# Calculated density and mean nearest-neighbour distance of crystals of three elements

The table lists the density and mean nearest-neighbour distance of 7 crystals of three elements, calculated with PET-OMAD-S in UPET. The mean atomic mass is not a calculated result. It follows from the formula.

| crystal | density (g/cm³) | mean atomic mass (u) | mean nearest-neighbour distance (Å) |
|---|---|---|---|
| InAg6Pb (P4/mmm) | 10.9 | 121.16 | 2.926 |
| LaAu2Si2 (I4/mmm) | 10.3 | 117.80 | 2.614 |
| In3Ag3Sn2 (Pmm2) | 8.4 | 113.19 | 2.885 |
| InCuO2 (R3m) | 6.5 | 52.59 | 2.050 |
| MgZr3Si4 (Imm2) | 4.9 | 51.29 | 2.562 |
| AgNbO3 (P4mm) | 6.6 | 49.75 | 2.063 |
| HfTiO4 (P-42_1m) | 7.1 | 48.39 | 1.968 |

The mean nearest-neighbour distance and the mean atomic mass tend to rise together: where the mean nearest-neighbour distance is larger, the mean atomic mass is usually higher. In3Ag3Sn2 and LaAu2Si2 break the pattern. In3Ag3Sn2 has the larger mean nearest-neighbour distance, 2.885 Å to 2.614 Å, but its mean atomic mass is lower, 113.19 u to 117.80 u. At the two ends of the mean nearest-neighbour distance range are InAg6Pb, with 2.926 Å, and HfTiO4, with 1.968 Å.